Density and lattice parameter a in crystals of the WC type

For 12 crystals of the WC type I give here the density and lattice parameter a. The values come from my own calculations with SevenNet-0, run in SevenNet 0.13.0.

| crystal | density (g/cm³) | a (Å) |
|---|---|---|
| HfTe | 10.852 | 3.6817 |
| PbBi | 10.860 | 3.5173 |
| MoP | 7.218 | 3.2491 |
| ZrHf | 9.735 | 3.2172 |
| InNi | 8.819 | 3.1105 |
| FePt | 14.738 | 2.7717 |
| FePd | 9.592 | 2.7563 |
| VN | 6.250 | 2.7435 |
| CuPt | 15.222 | 2.7428 |
| NiPt | 15.624 | 2.7243 |
| CuRu | 10.287 | 2.6886 |
| FeNi | 8.511 | 2.5093 |

Between lattice parameter a and density there is no evident link in these data. Among the crystals that contain iron, 3 in all, the lattice parameter a averages 2.6791 Å. The remaining crystals average 3.0750 Å.